**Fermi velocity and volume per atom of crystals of two elements: calculated values**

In the table that follows, 6 crystals of two elements are listed together with their Fermi velocity and volume per atom. These values were not measured but calculated, with vdW-DF3-opt1 in Quantum ESPRESSO.

```
crystal	structure	mean Fermi velocity (×10⁵ m/s)	volume per atom (Å³)
LaS	rock salt	6.941	24.73
HgSe	rock salt	6.757	23.32
YS	rock salt	8.844	20.59
AlAs	rock salt	7.425	18.37
VW2	I4/mmm	7.284	14.77
PtRu	P4/mmm	4.746	14.29
```

The values of the Fermi velocity spanned the range between PtRu, with 4.746 ×10⁵ m/s, and YS, with 8.844 ×10⁵ m/s. Between the Fermi velocity and the volume per atom, no clear relation could be made out for these crystals.